## Maximum zone-centre phonon frequency without LO shift and longitudinal speed of sound of crystals that contain copper

Below are 8 crystals that contain copper. The maximum zone-centre phonon frequency without LO shift and longitudinal speed of sound shown for them are MACE-MPA-0 results from MACE. The mean atomic mass needs no calculation of this kind. You can read it off the formula.

```
crystal,mean atomic mass (u),"max. phonon at Γ, no LO shift (cm⁻¹)",longitudinal speed of sound (km/s)
Al4GaCuO8 (F-43m),26.37,744.98,8.353
Sc2InCuO4 (P-6m2),41.53,697.09,6.374
Al6Cu5Rh (Pmmm),48.54,332.75,5.459
Cu6RhIr (P-6m2),84.55,232.47,4.478
CuSnP2 (I-42d),61.05,277.00,4.475
Cu4Pt (Immm),89.85,217.89,4.442
InCu2Au2Sb (I4mm),126.27,156.56,3.113
In2CuSn2 (C2/c),106.12,145.23,2.838
```

In the table, Al4GaCuO8 has the highest longitudinal speed of sound. That value is 8.353 km/s. At the other end sits In2CuSn2, with 2.838 km/s. Now compare the maximum zone-centre phonon frequency without LO shift with the longitudinal speed of sound. Crystals whose maximum zone-centre phonon frequency without LO shift is higher mostly have a higher longitudinal speed of sound too. This is a tendency, not a strict rule. Compare CuSnP2 with Cu6RhIr. The maximum zone-centre phonon frequency without LO shift is 277.00 cm⁻¹ for CuSnP2 and 232.47 cm⁻¹ for Cu6RhIr. The longitudinal speed of sound is 4.475 km/s for CuSnP2 and 4.478 km/s for Cu6RhIr. So here the trend breaks, since the longitudinal speed of sound of CuSnP2 is lower.